### Computed values of elastic constant C33 and density for crystals that contain strontium

In the table that follows, 9 crystals that contain strontium are listed together with their elastic constant C33 and density, as calculated with optB88-vdW in SIESTA.

\begin{tabular}{lrrr}
\hline
crystal & structure & C33 (GPa) & density (g/cm³) \\
\hline
SrC2 & I4/mmm & 196.50 & 3.237 \\
SrCuO2 & P4/mmm & 169.02 & 5.602 \\
SrZnO2 & P4/mmm & 164.48 & 5.419 \\
K2SrSb2O7 & I4/mmm & 142.29 & 4.828 \\
SrGe2 & I4/mmm & 128.18 & 4.362 \\
SrSi2 & I4/mmm & 123.51 & 2.779 \\
BaSrF4 & R-3m & 117.46 & 4.662 \\
SrPbF4 & R-3m & 116.22 & 6.124 \\
Sr2NF & R-3m & 93.09 & 4.574 \\
\hline
\end{tabular}

The elastic constant C33 and the density do not appear to be related in any clear way for the crystals listed here. The elastic constant C33 ranges from 93.09 GPa for Sr2NF to 196.50 GPa for SrC2.